### Calculated mean nearest-neighbour distance and surface energy of films with (100) faces

The table lists 14 films with (100) faces. For each, it gives the mean nearest-neighbour distance and surface energy. The values were calculated with SevenNet-l3i5 in SevenNet.

| crystal | crystal structure | film | mean nearest-neighbour distance (Å) | surface energy (J/m²) |
|---|---|---|---|---|
| NaLiGa2Te4(100) | I-4 | 16.9 Å | 2.6954 | 0.29 |
| Sn(100) | I4_1/amd | 14.8 Å | 3.0403 | 0.29 |
| GaIn2As2N(100) | I-4m2 | 6.0 Å | 2.3250 | 0.60 |
| TiSiO4(100) | Cmmm | 12.6 Å | 1.7936 | 0.61 |
| SrNi2Ge2(100) | I4/mmm | 4.1 Å | 2.4572 | 0.71 |
| La2BiO2(100) | I4/mmm | 8.2 Å | 2.4534 | 0.71 |
| TiPtSi2(100) | Pmn2_1 | 8.0 Å | 2.4535 | 0.96 |
| MgMnGe(100) | P4/nmm | 5.8 Å | 2.4712 | 0.96 |
| NiPtGe2(100) | Pmn2_1 | 5.4 Å | 2.4107 | 1.03 |
| SiO2(100) | rutile | 14.8 Å | 1.7562 | 1.04 |
| Sr2HfSnO6(100) | I4/m | 11.4 Å | 2.1396 | 1.11 |
| MoAs(100) | Pnma | 12.1 Å | 2.5213 | 1.82 |
| TaAl2Ni(100) | I-4m2 | 9.4 Å | 2.6122 | 1.84 |
| Ta6Nb(100) | C2/m | 15.4 Å | 2.8099 | 2.28 |

Mean nearest-neighbour distance and surface energy showed no clear relation in this table.